**Crystals of space group I4/mmm that contain iron: degree of spin polarisation near the Fermi level, density and lattice parameter a**

The degree of spin polarisation near the Fermi level, density and lattice parameter a of 6 crystals of space group I4/mmm that contain iron fill the table below. None of these numbers is measured. VASP computes them all with r2SCAN.

```
crystal   degree of spin polarisation (%)  density (g/cm³)   a (Å)
ThFe2                                59.2            9.765  3.5404
TiGa5Fe2                              9.1            7.462  3.7872
FeNi3                                55.4            8.878  3.5160
FeCo2Pd                              63.8            9.447  3.6616
Fe2Ni                                58.6            8.261  2.4949
KFe2As2                              32.0            5.129  3.6209
```

The highest degree of spin polarisation near the Fermi level belongs to FeCo2Pd (63.8 %) and the lowest to TiGa5Fe2 (9.1 %). Where the degree of spin polarisation near the Fermi level is higher, the density tends to be higher too. The trend does not hold for FeCo2Pd and ThFe2. The degree of spin polarisation near the Fermi level of FeCo2Pd (63.8 %) exceeds that of ThFe2 (59.2 %), while the density of FeCo2Pd (9.447 g/cm³) is lower than the 9.765 g/cm³ of ThFe2.